Crystals that contain sulfur: mean nearest-neighbour distance, formation energy and effective hole mass

The table contains 18 crystals that contain sulfur together with their mean nearest-neighbour distance, formation energy and effective hole mass, which were calculated with SCAN+rVV10 in VASP.

| crystal | mean nearest-neighbour distance (Å) | formation energy (eV/atom) | hole mass (mₑ) |
|---|---|---|---|
| Cd2HgSeS2 (Imm2) | 2.552 | -0.5577 | 0.18 |
| ScInSeS (R3m) | 2.729 | -1.4263 | 0.33 |
| YInSeS (R3m) | 2.846 | -1.5608 | 0.34 |
| MgCd3Se2S2 (R3m) | 2.549 | -0.9259 | 0.36 |
| PdSnS (Pca2_1) | 2.496 | -0.6155 | 0.43 |
| ZrTiSe3S3 (Pm) | 2.393 | -1.1992 | 0.53 |
| HgSnS2 (P3m1) | 2.815 | -0.3349 | 0.53 |
| Mg4Te3S (Cm) | 2.618 | -1.1097 | 0.54 |
| Pb2SeS (P-4m2) | 2.863 | -0.3171 | 0.54 |
| Al3CuAs2S2 (P-4m2) | 2.349 | -0.7609 | 0.56 |
| HgPtS2 (P3m1) | 2.617 | -0.4064 | 0.56 |
| CuAu2PS4 (I-4) | 2.200 | -0.1432 | 0.69 |
| InBiS3 (R3m) | 2.659 | -0.5426 | 0.72 |
| Al3CuP2S2 (P-4m2) | 2.312 | -0.8622 | 0.78 |
| CuAg2PS4 (I-4) | 2.205 | -0.3247 | 0.86 |
| MgGaInS4 (R3m) | 2.425 | -0.9567 | 1.15 |
| Li2CuPS4 (I-4) | 2.173 | -0.9075 | 1.34 |
| SrMnSO6 (P312) | 1.781 | -2.0921 | 2.21 |

I found that a larger mean nearest-neighbour distance usually went together with a smaller effective hole mass. This did not hold for Pb2SeS and Cd2HgSeS2. The mean nearest-neighbour distance of Pb2SeS was larger, 2.863 Å against 2.552 Å, yet its effective hole mass was larger, 0.54 mₑ against 0.18 mₑ. Averaged over the 6 crystals that contain selenium, the effective hole mass was 0.38 mₑ. For the other crystals it was 0.86 mₑ.